Calculated values of density and net spin moment per atom across crystals of space group I4/mmm

Using VASP 6.6.1 at the PBE level, we calculated the density and net spin moment per atom of 12 crystals of space group I4/mmm. The results are tabulated below.

```
crystal      density (g/cm³)  net moment per atom (μB)
TmNi2Si2               7.584                      0.28
Co2CuO3                6.446                      0.95
EuCo2As2               8.231                      1.67
YMnBi2                 8.923                      0.98
K2NiO2                 2.712                      0.40
Fe2Pd3                 9.900                      1.44
EuRu2Ge2               8.840                      1.37
Mn2CoNi12Pt            9.625                      1.01
FeCo4                  8.752                      1.82
MnNi4                  8.470                      1.14
PrRu2Si2               7.681                      0.43
BaMnBiAs               6.785                      0.00
```

In terms of density, the extremes are Fe2Pd3 (9.900 g/cm³) and K2NiO2 (2.712 g/cm³). On the whole, the net spin moment per atom tends to rise with the density.

For YMnBi2 and EuCo2As2 the pattern is reversed: YMnBi2 has the higher density (8.923 g/cm³ vs 8.231 g/cm³) but the smaller net spin moment per atom (0.98 μB vs 1.67 μB). YMnBi2 and FeCo4 have almost the same density (8.923 g/cm³ and 8.752 g/cm³) but clearly different values of net spin moment per atom (0.98 μB and 1.82 μB).